## Density and mean nearest-neighbour distance of crystals of space group Pmm2

The table below collects the density and mean nearest-neighbour distance for 11 crystals of space group Pmm2, computed with AM05 in SIESTA 5.4.2. Mean atomic mass is different: there is no calculation behind it, just the chemical formula.

<table>
<tr><th>crystal</th><th>density (g/cm³)</th><th>mean nearest-neighbour distance (Å)</th><th>mean atomic mass (u)</th></tr>
<tr><td>Cu3Ag3Bi2</td><td>10.604</td><td>2.7088</td><td>117</td></tr>
<tr><td>TiCu6W</td><td>10.384</td><td>2.5053</td><td>77</td></tr>
<tr><td>TiCu6Mo</td><td>8.902</td><td>2.5010</td><td>66</td></tr>
<tr><td>Al6Ni3PtRh2</td><td>8.055</td><td>2.5267</td><td>62</td></tr>
<tr><td>TaRuSn2O6</td><td>7.987</td><td>2.0360</td><td>62</td></tr>
<tr><td>GaInSbAs</td><td>5.444</td><td>2.6044</td><td>95</td></tr>
<tr><td>In4As3P</td><td>5.302</td><td>2.6098</td><td>89</td></tr>
<tr><td>AlIn3As4</td><td>5.131</td><td>2.5581</td><td>84</td></tr>
<tr><td>Ga4As3P</td><td>4.948</td><td>2.4207</td><td>67</td></tr>
<tr><td>Al4As3P</td><td>3.354</td><td>2.4253</td><td>45</td></tr>
<tr><td>Si11Sn</td><td>2.783</td><td>2.3763</td><td>36</td></tr>
</table>

There's a trend here: go to a higher mean atomic mass and the mean nearest-neighbour distance tends to be larger too. Take Ga4As3P and Al6Ni3PtRh2, though. The mean atomic mass of Ga4As3P is higher, 67 u to 62 u, but its mean nearest-neighbour distance, at 2.4207 Å, is smaller than the 2.5267 Å of Al6Ni3PtRh2.

For Al4As3P 2.4253 Å, Ga4As3P 2.4207 Å, In4As3P 2.6098 Å, where one element steps down a group, the mean nearest-neighbour distance does not rise or fall consistently from one crystal to the next. If we look down the mean nearest-neighbour distance column, Cu3Ag3Bi2 has the largest mean nearest-neighbour distance, 2.7088 Å, while TaRuSn2O6 has the smallest mean nearest-neighbour distance, 2.0360 Å.